**Table of maximum gap near the Fermi level and maximum atomic spin moment for point defects in crystals that contain oxygen**

Calculated maximum gap near the Fermi level and maximum atomic spin moment of 8 point defects in crystals that contain oxygen. Method r2SCAN0, program unnamed. Structures were relaxed beforehand with PBEsol.

| crystal | crystal structure | defect | max. gap near the Fermi level (eV) | max. spin moment of an atom (μB) |
|---|---|---|---|---|
| BaMnO3 | cubic perovskite | O interstitial, cell of 41 atoms | 2.42 | 2.60 |
| Zr3GeO8 | Cmmm | Zr vacancy (site 1 of 2), cell of 23 atoms | 2.68 | 0.97 |
| SiCO4 | P2 | Si vacancy (site 2 of 2), cell of 35 atoms | 4.80 | 0.67 |
| GaInO3 | C2/m | 25% Zn | 2.28 | 0.66 |
| Li2PNO2 | Cmc2_1 | Sn-doped, cell of 36 atoms | 4.78 | 0.48 |
| ZrHf2TiO8 | P-42m | Zr vacancy, cell of 47 atoms | 4.03 | 0.37 |
| AlGaCu2O4 | C2/m | Al vacancy, +2.4% biaxial strain in the (10-10) plane, cell of 31 atoms | 0.90 | 0.34 |
| Al3GaO6 | R3 | Cd-doped, cell of 40 atoms | 6.10 | 0.14 |

No clear link between maximum atomic spin moment and maximum gap near the Fermi level appears here. Maximum atomic spin moment hardly separates the Si vacancy in SiCO4 and GaInO3 with 25% Zn (0.67 μB, 0.66 μB), but maximum gap near the Fermi level does (4.80 eV, 2.28 eV). The largest maximum atomic spin moment belongs to the O interstitial in BaMnO3 at 2.60 μB, the smallest maximum atomic spin moment to Cd-doped Al3GaO6 at 0.14 μB.